Below are calculated values for 11 arsenic-doped crystals. The table gives the change in volume per atom and distance to the site's neighbours, computed with r2SCAN in the unnamed plane-wave code.

| crystal | crystal structure | defect | change in volume (%) | mean distance to neighbours (Å) |
|---|---|---|---|---|
| Ag5HgSn2 | Pm | As-doped, cell of 32 atoms | -0.59 | 3.0186 |
| Pb3SeS2 | P-1 | As-doped, cell of 36 atoms | -0.38 | 2.9726 |
| Mg2ZnCdSe4 | I-42m | As-doped, cell of 32 atoms | 0.15 | 2.5661 |
| Si3Ge5 | P3m1 | As-doped, cell of 72 atoms | 0.19 | 2.4736 |
| V3Si | Pm-3n | As-doped, cell of 32 atoms | 0.27 | 2.6430 |
| Ga2Ag2TeS3 | C2 | As-doped, cell of 32 atoms | 0.65 | 2.4754 |
| GeSn | Imm2 | As-doped, cell of 30 atoms | 0.70 | 2.6472 |
| Co2NiSi6 | P-3m1 | As-doped, cell of 36 atoms | 0.83 | 2.3278 |
| GaSb | zinc blende | As-doped, cell of 32 atoms | 1.35 | 2.7908 |
| HfN | rock salt | As-doped, cell of 54 atoms | 2.52 | 2.4707 |
| TaSiC2 | P3m1 | As-doped, cell of 48 atoms | 2.62 | 2.2376 |

The distance to the site's neighbours and the change in volume per atom tend to move in opposite directions. A larger distance to the site's neighbours usually comes with a smaller change in volume per atom. As-doped GaSb and As-doped Si3Ge5 break the tendency. With 2.7908 Å, As-doped GaSb has a larger distance to the site's neighbours than As-doped Si3Ge5, which has 2.4736 Å. Yet the change in volume per atom of As-doped GaSb, 1.35 %, is larger than that of As-doped Si3Ge5, 0.19 %. Compare As-doped Ga2Ag2TeS3 (distance to the site's neighbours 2.4754 Å, change in volume per atom 0.65 %) with As-doped HfN (distance to the site's neighbours 2.4707 Å, change in volume per atom 2.52 %). The distances to the site's neighbours nearly match, the changes in volume per atom do not. The 4 crystals that contain silicon have a mean distance to the site's neighbours of 2.4205 Å. The others have a mean of 2.7059 Å. As-doped Ag5HgSn2 has the largest distance to the site's neighbours in the table, 3.0186 Å. As-doped TaSiC2 has the smallest, 2.2376 Å.